For 8 crystals that contain oxygen, I calculated the maximum atomic spin moment and mean nearest-neighbour distance with rev-vdW-DF2 as implemented in VASP 6.6.1. The results are collected in the following table. The column with the mean atomic mass is determined by the formula of each crystal rather than by the calculations.

```
crystal            mean atomic mass (u)  max. spin moment of an atom (μB)  mean nearest-neighbour distance (Å)
Cr4S3Cl4O (Pmm2)                   38.5                              2.99                                2.295
Ba2CaOsO6 (Fm-3m)                  60.1                              1.15                                2.173
CuGe2Pb3O6 (P4mm)                  77.2                              0.08                                2.161
CuSnO2 (Pmm2)                      53.6                              0.39                                2.023
MnBiO3 (R3m)                       62.4                              3.63                                2.013
ZnFeO2 (P4/mmm)                    38.3                              2.68                                2.011
MnSbO3 (P4mm)                      44.9                              3.27                                1.986
CuSiO3 (Pmma)                      27.9                              0.63                                1.700
```

The smallest maximum atomic spin moment in this set is that of CuGe2Pb3O6 (0.08 μB), and the largest is that of MnBiO3 (3.63 μB). Within this set, the maximum atomic spin moment and the mean nearest-neighbour distance vary without any evident connection. Separating the 3 crystals that contain copper from the rest gives mean maximum atomic spin moments of 0.37 μB and 2.74 μB, respectively. Whether all of these crystals can be prepared is not something these calculations show. Several exist only as hypothetical structures.